Computed band gap and maximum zone-centre phonon frequency without LO shift for selected crystals that contain silver

The values in the table were not taken from experiment but calculated with PBE+D4 in CP2K: they gave the band gap and maximum zone-centre phonon frequency without LO shift of 7 crystals that contain silver.

| crystal | band gap (eV) | max. phonon at Γ, no LO shift (cm⁻¹) |
|---|---|---|
| AgSe3 (P4/mmm) | 0.0 | 211 |
| AgCl (rock salt) | 0.9 | 114 |
| AgBr (rock salt) | 0.6 | 88 |
| InAgSe2 (I-42d) | 0.0 | 206 |
| CaAg2H2Cl2 (P4/mmm) | 0.0 | 1658 |
| AgI (rock salt) | 0.6 | 74 |
| InAgO2 (R-3m) | 0.2 | 590 |

The table showed a tendency for the maximum zone-centre phonon frequency without LO shift to be lower in crystals whose band gap was larger. This did not hold for InAgO2 and InAgSe2. Although the band gap was larger for InAgO2 (0.2 eV) than for InAgSe2 (0.0 eV), the maximum zone-centre phonon frequency without LO shift of InAgO2 (590 cm⁻¹) was higher than that of InAgSe2 (206 cm⁻¹). As is usual for PBE+D4, the calculated band gaps were likely smaller than measured ones.